The table below lists the gap between filled and empty levels and substitution energy of 9 magnesium-doped crystals, which we calculate with PBE in VASP.

| crystal | crystal structure | defect | gap between filled and empty levels (eV) | substitution energy (eV) |
|---|---|---|---|---|
| Zn2Al3GaO8 | R-3m | Mg-doped, cell of 28 atoms | 3.57 | -2.56 |
| InGaZnO4 | R3m | Mg-doped, cell of 28 atoms | 1.33 | -2.62 |
| Zn3CdSe4 | P-43m | Mg-doped, cell of 32 atoms | 1.03 | -1.28 |
| TiFeO3 | R3c | Mg-doped, cell of 40 atoms | 0.09 | -3.67 |
| Li3PO4 | Pmn2_1 | Mg-doped, cell of 32 atoms | 0.02 | 2.75 |
| SiGe | Cm | Mg-doped, cell of 24 atoms | 0.00 | 1.62 |
| Ag3Br2Cl | P-3m1 | Mg-doped, cell of 24 atoms | 0.00 | -1.66 |
| Sc3InN4 | Pmm2 | Mg-doped, +2% biaxial strain in the (001) plane, cell of 32 atoms | 0.00 | 3.14 |
| Al5GaN6 | R3 | Mg-doped, cell of 48 atoms | 0.00 | 3.32 |

The 3 crystals that contain zinc have a mean gap between filled and empty levels of 1.98 eV, the others one of 0.02 eV. The table shows a tendency for substitution energy to fall where gap between filled and empty levels rises. Compare Mg-doped Li3PO4 with Mg-doped Ag3Br2Cl: Mg-doped Li3PO4 has the larger gap between filled and empty levels, 0.02 eV against 0.00 eV, while its substitution energy of 2.75 eV is higher than the -1.66 eV of Mg-doped Ag3Br2Cl. A further case is Mg-doped Zn2Al3GaO8, which has a larger gap between filled and empty levels than Mg-doped TiFeO3 (3.57 eV and 0.09 eV) but a substitution energy that is higher than the one for Mg-doped TiFeO3 (-2.56 eV versus -3.67 eV).

Defect energies on this page are for neutral defects, with atoms exchanged with the pure elements.